The table below lists the formation energy and effective electron mass of 14 crystals that contain tin, all calculated with HSE06 in VASP 6.6.1.

| crystal | structure | formation energy (eV/atom) | electron mass (mₑ) |
|---|---|---|---|
| SiSnPb2P4 | I-4 | 0.0736 | 0.28 |
| ZnSnAs2 | I-42d | -0.2742 | 0.04 |
| SnS2 | Fd-3m | -0.4074 | 0.42 |
| BeAg2SnS4 | I-4 | -0.5291 | 0.23 |
| Li8TiSnO8 | Amm2 | -2.2320 | 0.72 |
| Zn2GeSnAs4 | I-4 | -0.2575 | 0.05 |
| ZrSnO4 | I4_1md | -2.6356 | 0.37 |
| Si3SnO8 | P-4m2 | -2.5219 | 0.71 |
| SnO2 | Fd-3m | -1.4881 | 0.30 |
| Li8GeSnO8 | Amm2 | -2.0131 | 0.59 |
| SrSnO3 | Imma | -2.3137 | 0.31 |
| Ag2SnTe2Se | Cmc2_1 | -0.2491 | 0.08 |
| SnO2 | P6_3/mmc | -1.2954 | 0.30 |
| GeSnS4 | P222_1 | -0.3623 | 0.46 |

Effective electron mass and formation energy tend to move in opposite directions here. The crystals with a larger effective electron mass mostly show a lower formation energy. GeSnS4 and SnO2 (Fd-3m) go against this. GeSnS4 has the larger effective electron mass of the two (0.46 mₑ against 0.30 mₑ), yet its formation energy is higher: -0.3623 eV/atom against -1.4881 eV/atom. Mean effective electron mass: 0.47 mₑ for the 7 crystals that contain oxygen, 0.22 mₑ for all others.